Calculated Debye temperature and shear modulus of crystals that contain sodium

The table below gives calculated Debye temperature and shear modulus for 16 crystals that contain sodium, obtained with PBEsol as implemented in the unnamed plane-wave code.

```
crystal	structure	elastic Debye temperature (K)	shear modulus (GPa)
Na3Y2ScO6	C2/m	536	60.1
BaNa4SrCd2Sb4	Pm	188	14.7
Na2TaNbO6	P4/mmm	641	112.2
NaAgCl2	Pmmm	204	11.2
NaPt2	cubic Laves	311	77.6
K5NaMnCl8	Immm	233	9.8
Na2La2Si3O10	I4/mmm	625	90.0
Na2Ag7P3	C2/m	162	9.5
NaSbTe2	R-3m	191	17.6
NaLiAg2Cl4	Pmm2	215	12.3
BaNa2CdSb2	Pmc2_1	179	13.8
BaNaZr2O6	P4/mmm	507	69.5
NaMgF3	Cmcm	486	33.3
KNaGa2Te4	I422	172	12.9
NaZnGe	P4/nmm	259	20.1
Na4Zn3HgAs4	I-42m	230	18.9
```

Sorting the table by Debye temperature shows that the shear modulus is mostly higher where the Debye temperature is higher, though not in every case. The trend does not hold for K5NaMnCl8 and BaNa4SrCd2Sb4. Although K5NaMnCl8 has the higher Debye temperature of the two (233 K versus 188 K), its shear modulus of 9.8 GPa is lower than that of BaNa4SrCd2Sb4 (14.7 GPa). The 4 crystals that contain oxygen have a mean shear modulus of 83.0 GPa. For the remaining entries the mean is 21.0 GPa. The highest shear modulus in the table belongs to Na2TaNbO6 (112.2 GPa), and the lowest to Na2Ag7P3 (9.5 GPa).

These calculations do not show whether all of these crystals can be made, and some of them exist only on paper.